Each row of the table belongs to one of 13 films that contain oxygen and gives minimum direct gap and surface energy, calculated with PBEsol in VASP.

| crystal | crystal structure | film | minimum direct gap (eV) | surface energy (J/m²) |
|---|---|---|---|---|
| Cu3AuO2(0001) | R-3m | 8.7 Å | 0.3 | 0.6 |
| WSiO4(110) | I4_1md | 4.3 Å | 0.6 | 0.9 |
| SnO2(101) | rutile | 8.0 Å | 0.8 | 1.6 |
| BaSrO2(11-20) | P-6m2 | 7.3 Å | 1.1 | 0.7 |
| CaSb2O6(11-20) | P-31m | 10.5 Å | 1.8 | 1.4 |
| Ca3CdO4(110) | P4/mmm | 11.9 Å | 2.2 | 0.7 |
| LaGaO3(001) | Pnma | 8.3 Å | 2.7 | 1.2 |
| Si2N2O(010) | Cmc2_1 | 11.0 Å | 3.2 | 2.2 |
| Li5AlO4(010) | Pmmn | 9.6 Å | 3.3 | 1.0 |
| La2AlGaO6(100) | I4/m | 8.1 Å | 3.3 | 1.2 |
| MgWO4(110) | I4_1/amd | 4.8 Å | 3.6 | 0.6 |
| ZrTiO4(010) | P2_1/m | 3.8 Å | 4.1 | 0.5 |
| SiO2(100) | P4_12_12 | 5.0 Å | 5.7 | 0.7 |

In this table the minimum direct gap and the surface energy show no clear relation.